## Ionisation energy, electron affinity and minimum direct gap calculated for films that contain sulfur

The following table summarizes the ionisation energy, electron affinity and minimum direct gap of 9 films that contain sulfur, as calculated with GPAW 26.7.0 at the HSE06@PBE level. All calculations were performed on geometries previously relaxed with r2SCAN.

| crystal | crystal structure | film | ionisation energy (eV) | electron affinity (eV) | minimum direct gap (eV) |
|---|---|---|---|---|---|
| MgS2(11-20) | R-3m | 7.9 Å | 5.9 | 3.630 | 2.3 |
| ZnCd2SeS2(100) | I-4m2 | 8.1 Å | 6.4 | 3.956 | 2.4 |
| Zn2CdSeS2(11-20) | P3m1 | 5.9 Å | 6.6 | 3.603 | 3.0 |
| AgGaS2(110) | I-42d | 6.1 Å | 6.8 | 3.721 | 3.0 |
| MgCdS2(11-20) | R3m | 8.1 Å | 7.0 | 3.594 | 3.4 |
| ZrSO(100) | P4/nmm | 3.6 Å | 7.0 | 3.720 | 3.6 |
| Zn2BeS3(11-20) | P3m1 | 7.3 Å | 7.0 | 2.843 | 4.2 |
| CsCSN(100) | Pnma | 12.3 Å | 6.3 | 1.126 | 5.2 |
| SrSO3(010) | P2_1/m | 7.9 Å | 6.6 | 1.411 | 5.7 |

A tendency for the minimum direct gap to be smaller in crystals whose electron affinity is larger can be seen in the table. A deviation is observed for AgGaS2(110) compared with MgS2(11-20). Its electron affinity is larger (3.721 eV against 3.630 eV), but its minimum direct gap (3.0 eV) is larger than that of MgS2(11-20) (2.3 eV). The largest minimum direct gap in the table is found for SrSO3(010) (5.7 eV), and the smallest for MgS2(11-20) (2.3 eV).